**Table of gap between filled and empty levels and maximum atomic spin moment for point defects in crystals that contain tin**

Below are the gap between filled and empty levels and maximum atomic spin moment of 10 point defects in crystals that contain tin. These were computed, not measured. We used HSE06 as run in VASP. We did not relax the structures here. That had been done earlier with r2SCAN.

| crystal | crystal structure | defect | gap between filled and empty levels (eV) | max. spin moment of an atom (μB) |
|---|---|---|---|---|
| SiGeSn2O8 | Immm | P-doped, cell of 24 atoms | 1.48 | 0.43 |
| ZnSnP2 | I-42d | V-doped, cell of 32 atoms | 0.86 | 1.19 |
| ZnSnO3 | R32 | Zn vacancy, cell of 39 atoms | 0.56 | 0.30 |
| Sr3Sn2O7 | Cmcm | Nb-doped, cell of 24 atoms | 0.31 | 0.75 |
| Sn4Se3S5 | R3m | Nb-doped, cell of 24 atoms | 0.30 | 0.67 |
| Tl2SnAs2S6 | P-3 | Pb-doped, cell of 33 atoms | 0.14 | 0.11 |
| CdSnO3 | R32 | Ag-doped, cell of 30 atoms | 0.00 | 0.40 |
| Si2SnN4 | Pm | Ga-doped, cell of 28 atoms | 0.00 | 0.21 |
| BaSnO3 | cubic perovskite | Fe-doped, cell of 40 atoms | 0.00 | 3.85 |
| SnS2 | Fd-3m | 6.25% Cu | 0.00 | 0.35 |

In these crystals, the gap between filled and empty levels did not follow the maximum atomic spin moment in any clear way. The largest maximum atomic spin moment belonged to Fe-doped BaSnO3. It came to 3.85 μB. The smallest belonged to Pb-doped Tl2SnAs2S6, at 0.11 μB.